# Table of minimum direct gaps for crystals of space group P3m1

Calculations with HSE06@PBE in GPAW 26.7.0 were carried out for 10 crystals of space group P3m1, and the resulting minimum direct gaps are collected in the table. Geometries were taken from a previous relaxation with PBEsol. No calculation is needed for the mean atomic mass, which is fixed by the formula of each crystal. Not all of these crystals are necessarily accessible in practice. Such calculations cannot show this, and some of the structures are hypothetical.

```
crystal     minimum direct gap (eV)  mean atomic mass (u)
Mg3Hg5SeS7                      0.8                  86.2
MgBeHg2S4                       1.2                  70.3
HgPbSe2                         1.4                 141.4
Ca2BiCl                         1.5                  81.1
Si5PbC6                         1.9                  35.0
Mg3Cd5SeS7                      2.1                  58.6
AlGa3P4                         2.3                  45.0
Mg3Zn5SeS7                      2.8                  44.0
Mg3Zn3SeS5                      2.9                  42.4
Mg4SiSnO8                       4.7                  26.6
```

The largest minimum direct gap in the table is found for Mg4SiSnO8 (4.7 eV), and the smallest minimum direct gap for Mg3Hg5SeS7 (0.8 eV). Minimum direct gap and mean atomic mass run roughly against each other: the crystals with a larger minimum direct gap mostly have a lower mean atomic mass. A counterexample is given by AlGa3P4 and Si5PbC6. Although AlGa3P4 has the larger minimum direct gap (2.3 eV against 1.9 eV), a higher mean atomic mass is obtained for it (45.0 u against 35.0 u). The series Mg3Zn5SeS7 2.8 eV, Mg3Cd5SeS7 2.1 eV, Mg3Hg5SeS7 0.8 eV differs only in one element, taken from successive rows of the same group. The minimum direct gap falls steadily along it.